r2SCAN+D3(BJ) calculations performed in VASP provide the mean nearest-neighbour distance, density and band gap of the 11 crystals that contain selenium collected here.

| crystal | structure | mean nearest-neighbour distance (Å) | density (g/cm³) | band gap (eV) |
|---|---|---|---|---|
| W2SeS3 | Pmn2_1 | 2.424 | 8.069 | 1.1 |
| HfPt2TeSe2S3 | Cm | 2.467 | 7.826 | 0.0 |
| TaNb3Se8 | Imm2 | 2.590 | 6.785 | 0.0 |
| NbMoSe4 | P-3m1 | 2.561 | 6.571 | 0.0 |
| InSe | I4/mmm | 2.645 | 6.539 | 0.0 |
| Ti4Te5Se3 | Pm | 2.633 | 5.733 | 0.0 |
| Zn4Te3Se | Pmm2 | 2.540 | 5.662 | 1.6 |
| Mo2SeS3 | C2/m | 2.419 | 5.476 | 0.9 |
| NbSn3Se3S5 | P3m1 | 2.618 | 5.131 | 0.0 |
| Zr2TeSeS2 | P2/m | 2.641 | 4.859 | 0.0 |
| GeSe2 | C2/c | 2.371 | 4.386 | 1.3 |

With 2.645 Å, InSe has the largest mean nearest-neighbour distance of all entries, whereas the mean nearest-neighbour distance of GeSe2, 2.371 Å, is the smallest. A larger band gap is, for most entries, accompanied by a smaller mean nearest-neighbour distance. Zn4Te3Se and Mo2SeS3 run counter to this tendency. With 1.6 eV, Zn4Te3Se has a larger band gap than Mo2SeS3 with 0.9 eV, but a larger mean nearest-neighbour distance: 2.540 Å compared with 2.419 Å.